Band gap, electron affinity and ionisation energy of films that contain selenium

Calculated values of band gap, electron affinity and ionisation energy are reported here for 12 films that contain selenium. They were obtained with GPAW at the PBEsol level. The crystal structures had previously been relaxed with r2SCAN.

```
crystal          crystal structure    film  band gap (eV)  electron affinity (eV)  ionisation energy (eV)
Na2Se(110)            antifluorite   9.7 Å          2.051                   2.564                     4.6
Ca3SeS2(11-20)               P-6m2   6.0 Å          1.784                   2.576                     4.4
BiAsSe(110)                   Pnma   5.2 Å          1.000                   3.124                     4.1
Pb3Se2S(010)                  Immm   9.1 Å          0.829                   3.614                     4.4
Cd3SeS2(100)                  Imm2   4.2 Å          2.215                   3.726                     5.9
BiSeI(010)                    Pnma   6.3 Å          1.355                   3.927                     5.3
Cd4TeSeS2(010)                  Cm   6.4 Å          1.762                   4.020                     5.8
Mg5Te3Se2(100)                C2/m  18.3 Å          1.124                   4.094                     5.2
Cd3TeSe2(10-10)             P6_3mc   7.6 Å          1.132                   4.291                     5.4
Cd3Se2S(100)                  Imm2   8.6 Å          1.473                   4.390                     5.9
ZnHgTeSe(11-20)               P3m1  10.8 Å          0.844                   4.477                     5.3
CdSeO4(100)                 Pmn2_1  13.1 Å          2.038                   5.707                     7.7
```

The values of electron affinity span the interval between 2.564 eV, for Na2Se(110), and 5.707 eV, for CdSeO4(100). On the whole, the ionisation energy tends to be higher where the electron affinity is larger.

The trend does not hold for ZnHgTeSe(11-20) and Cd3SeS2(100). The electron affinity is larger for ZnHgTeSe(11-20) (4.477 eV) than for Cd3SeS2(100) (3.726 eV), but the ionisation energy of ZnHgTeSe(11-20), 5.3 eV, is lower than the 5.9 eV of Cd3SeS2(100). The same departure from the trend is seen for BiAsSe(110) and Na2Se(110): the electron affinity is larger for BiAsSe(110) (3.124 eV) than for Na2Se(110) (2.564 eV), but the ionisation energy of BiAsSe(110) (4.1 eV) is lower than that of Na2Se(110) (4.6 eV). Taking the 5 entries that contain cadmium separately, we obtain a mean electron affinity of 4.427 eV, against 3.482 eV for the rest of the table.